Using UPET 0.3.1 with PET-OMat-S, the volume per atom, minimum optical phonon frequency, density and maximum zone-centre phonon frequency without LO shift were calculated for each of 13 crystals that contain platinum, and the table records the results.

| crystal | volume per atom (Å³) | min. optical phonon at Γ (cm⁻¹) | density (g/cm³) | max. phonon at Γ, no LO shift (cm⁻¹) |
|---|---|---|---|---|
| TiPtGe (half-Heusler) | 17.90 | 190 | 9.759 | 234 |
| PtIrGe (half-Heusler) | 16.44 | 154 | 15.481 | 234 |
| TiCo2PtSi4 (Pm) | 13.61 | 113 | 7.218 | 407 |
| MnGaNiPt (F-43m) | 13.72 | 104 | 11.454 | 217 |
| Co3PdPt3 (R3) | 13.77 | 98 | 14.961 | 200 |
| PtIrW2 (Pmm2) | 15.35 | 98 | 20.421 | 185 |
| Fe2CoCu3Pt2 (Pmm2) | 12.86 | 93 | 12.125 | 241 |
| Al4CoNiPt2 (P4/mmm) | 13.38 | 90 | 9.553 | 427 |
| Mn2Fe2Ni5Pt (P4mm) | 12.09 | 56 | 9.752 | 264 |
| CuPtTe2 (P4/mmm) | 21.28 | 19 | 10.025 | 143 |
| YPt2Sn2 (I4/mmm) | 22.64 | -51 | 10.511 | 213 |
| Al3Ni4Pt (Im-3m) | 12.40 | -75 | 8.548 | 326 |
| Co4PdPt (R-3m) | 13.68 | -77 | 10.872 | 271 |

The table showed a tendency for the volume per atom to be smaller in crystals whose maximum zone-centre phonon frequency without LO shift was higher. Comparing TiPtGe with Co3PdPt3 gave a counterexample. The maximum zone-centre phonon frequency without LO shift of TiPtGe, 234 cm⁻¹, was higher than that of Co3PdPt3, 200 cm⁻¹, whereas its volume per atom, 17.90 Å³, was larger than the 13.77 Å³ found for Co3PdPt3. We split the table into the 5 crystals that contain cobalt and the others. The mean maximum zone-centre phonon frequency without LO shift was 309 cm⁻¹ for the first group and 227 cm⁻¹ for the second. Where the table listed a negative phonon frequency, that frequency was in fact imaginary, and so the structure was not stable in the form that was computed.